## Calculated minimum direct gap, mean nearest-neighbour distance, electron affinity and ionisation energy for a set of films that contain gallium

The following table presents the minimum direct gap, mean nearest-neighbour distance, electron affinity and ionisation energy of 6 films that contain gallium, as calculated with AM05 using SIESTA.

\begin{tabular}{lrrrrrr}
\hline
crystal & crystal structure & film & minimum direct gap (eV) & mean nearest-neighbour distance (Å) & electron affinity (eV) & ionisation energy (eV) \\
\hline
GaAs(110) & zinc blende & 4.0 Å & 1.894 & 2.4178 & 3.4 & 5.09 \\
GaIn2Sb3(11-20) & P3m1 & 6.8 Å & 0.634 & 2.7584 & 4.2 & 4.47 \\
Ga2O3(100) & – & 12 Å, Ga at the surface & 2.016 & 1.8812 & 5.1 & 7.07 \\
GaIn4As4P(100) & I-4m2 & 8.4 Å & 1.007 & 2.5663 & 3.8 & 4.80 \\
AlGa3O6(100) & – & 12 Å, Al at the surface & 2.364 & 1.8691 & 4.4 & 6.80 \\
Ga3InO6(100) & – & 12 Å, In at the surface & 2.061 & 1.8985 & 4.8 & 6.85 \\
\hline
\end{tabular}

The largest mean nearest-neighbour distance in the table belongs to GaIn2Sb3(11-20), with 2.7584 Å. The smallest mean nearest-neighbour distance is that of AlGa3O6(100), with 1.8691 Å. In general, the minimum direct gap tends to be smaller where the mean nearest-neighbour distance is larger. One deviation concerns Ga3InO6(100) and Ga2O3(100). The mean nearest-neighbour distance is larger for Ga3InO6(100), at 1.8985 Å against 1.8812 Å, but the minimum direct gap of Ga3InO6(100), 2.061 eV, is larger than that of Ga2O3(100), 2.016 eV.